Calculated volume per atom, band gap and formation energy, crystals of three elements

The following table holds volume per atom, band gap and formation energy of 11 crystals of three elements, as computed with revPBE in ABINIT. Mean atomic mass needs no calculation. The formula fixes it.

| crystal | volume per atom (Å³) | mean atomic mass (u) | band gap (eV) | formation energy (eV/atom) |
|---|---|---|---|---|
| CaPbTe2 (P4/mmm) | 35.194 | 125.62 | 1.1 | -1.0329 |
| CaPbSe2 (P4/mmm) | 29.235 | 101.31 | 0.9 | -1.2449 |
| AlGaAu (half-Heusler) | 19.302 | 97.89 | 0.0 | -0.3180 |
| ZrMoH (Amm2) | 13.590 | 62.73 | 0.0 | -0.0448 |
| BaTiO3 (cubic perovskite) | 13.195 | 46.64 | 1.8 | -2.9178 |
| Hf5SiN8 (F-43m) | 12.660 | 73.76 | 1.1 | -1.2817 |
| ZnGeN2 (R3m) | 12.199 | 41.51 | 0.0 | 0.1036 |
| CaTiO3 (cubic perovskite) | 11.899 | 27.19 | 1.9 | -2.9160 |
| ZrHfO4 (P-4m2) | 11.631 | 55.62 | 4.3 | -3.2292 |
| HfTiO4 (P-4m2) | 10.978 | 48.39 | 2.5 | -2.9624 |
| ZnSiN2 (R3m) | 10.905 | 30.37 | 0.6 | -0.3415 |

Among these crystals, CaPbTe2 shows the largest volume per atom (35.194 Å³), while ZnSiN2 shows the smallest (10.905 Å³). The table shows the mean atomic mass mostly following the volume per atom: larger volume per atom, higher mean atomic mass. BaTiO3 and ZrHfO4 do not fit the tendency. With the larger volume per atom (13.195 Å³ against 11.631 Å³), BaTiO3 still has the lower mean atomic mass (46.64 u against 55.62 u). The 3 crystals that contain calcium have a mean volume per atom of 25.443 Å³. The others average 13.057 Å³. Measured band gaps are usually larger than those calculated with revPBE.